**Ionisation energy and band gap of films with (100) faces**

Here are 9 films with (100) faces, each with its ionisation energy and band gap as calculated with WC in SIESTA. The crystal structures were relaxed beforehand with r2SCAN.

```
crystal	crystal structure	film	ionisation energy (eV)	band gap (eV)
Mg4ZnO5(100)	C2/m	12.9 Å	4.1	0.28
CsAuBr3(100)	I4/mmm	7.6 Å	6.4	1.32
In3As2P(100)	Imm2	8.5 Å	5.0	1.08
Ga5As3P2(100)	Imm2	3.9 Å	5.3	1.76
GaIn4As5(100)	I-4	14.2 Å	4.5	0.80
Cd6TeS5(100)	C2	12.6 Å	5.6	1.38
MgCd2S3(100)	Pmn2_1	4.1 Å	6.3	2.79
Sr2GaSbO6(100)	I4/m	5.5 Å	5.0	1.98
AlIn2SbAs2(100)	Imm2	6.4 Å	4.8	0.31
```

The highest ionisation energy belongs to CsAuBr3(100) (6.4 eV), the lowest ionisation energy to Mg4ZnO5(100) (4.1 eV). Ordering the crystals by rising band gap puts them roughly in order of rising ionisation energy too. Compare Sr2GaSbO6(100) and CsAuBr3(100). The band gap is 1.98 eV for Sr2GaSbO6(100) and 1.32 eV for CsAuBr3(100), so Sr2GaSbO6(100) has the larger band gap. Still, its ionisation energy of 5.0 eV is lower than the 6.4 eV of CsAuBr3(100). In the table, 3 crystals contain indium. Their mean ionisation energy is 4.8 eV, compared with 5.5 eV for the rest.